# Calculated formation energy and density of states near the Fermi level for crystals of three elements

For 12 crystals of three elements, the table gives the formation energy and density of states near the Fermi level as calculated with PBE. The calculations were run in GPAW. The mean atomic mass in the table is not a result of the calculations. It follows directly from the formula.

| crystal | formation energy (eV/atom) | mean atomic mass (u) | DOS within 0.2 eV of the Fermi level (states/eV per atom) |
|---|---|---|---|
| Zn6AgAu (R-3m) | -0.0324 | 87 | 0.22 |
| Pt6Si2Ge (P-62m) | -0.5043 | 144 | 0.22 |
| Be2GeC (P6_3/mmc) | 0.2774 | 26 | 0.25 |
| Zn3Pt4Sn3 (P2/m) | -0.4155 | 133 | 0.28 |
| Zr3CN2 (Immm) | -1.5334 | 52 | 0.29 |
| ZrHfN2 (I4_1/amd) | -1.7252 | 74 | 0.31 |
| TaWB2 (R-3m) | -0.4331 | 97 | 0.35 |
| Al2NiCu (Imm2) | -0.3098 | 44 | 0.40 |
| NiAuSn2 (P-6m2) | -0.2229 | 123 | 0.42 |
| Al3Cu3Pt2 (P-6m2) | -0.4492 | 83 | 0.45 |
| W2MoN3 (Amm2) | -0.1743 | 84 | 0.54 |
| LuCo3B2 (P6/mmm) | -0.5135 | 62 | 0.59 |

The density of states near the Fermi level does not follow the mean atomic mass in any obvious pattern here.